Results for crystals that contain chlorine (minimum direct gaps)

What follows are calculated minimum direct gaps for 10 crystals that contain chlorine. I did the calculations in Quantum ESPRESSO 7.5 at the PBE0 level. I should mention that the geometries were relaxed beforehand with PBEsol. The mean atomic mass is not something I calculated. It follows directly from the formula.

```
crystal    structure  minimum direct gap (eV)  mean atomic mass (u)
RbK5Cl6         C2/m                      7.2                  41.1
NaCl       rock salt                      7.2                  29.2
ZnCl2           Pnnm                      5.5                  45.4
La2Br3Cl3         Pm                      5.7                  78.0
Mg3PCl3        Pm-3m                      4.1                  30.0
CaCl2           Pnnm                      7.9                  37.0
CsRbCl2        P-3m1                      7.0                  72.3
Ca3PCl3        Pm-3m                      3.4                  36.8
Sr3PCl3        Pm-3m                      3.1                  57.2
SrCl2           Pnnm                      7.4                  52.8
```

I get the largest minimum direct gap for CaCl2 (7.9 eV) and the smallest minimum direct gap for Sr3PCl3 (3.1 eV). As far as I can tell, knowing the minimum direct gap of a crystal in this set tells you little about its mean atomic mass. For the 3 crystals that contain phosphorus I get a mean minimum direct gap of 3.5 eV, against 6.8 eV for all the others. In Mg3PCl3 4.1 eV, Ca3PCl3 3.4 eV, Sr3PCl3 3.1 eV, each step down the group gives a smaller value of minimum direct gap.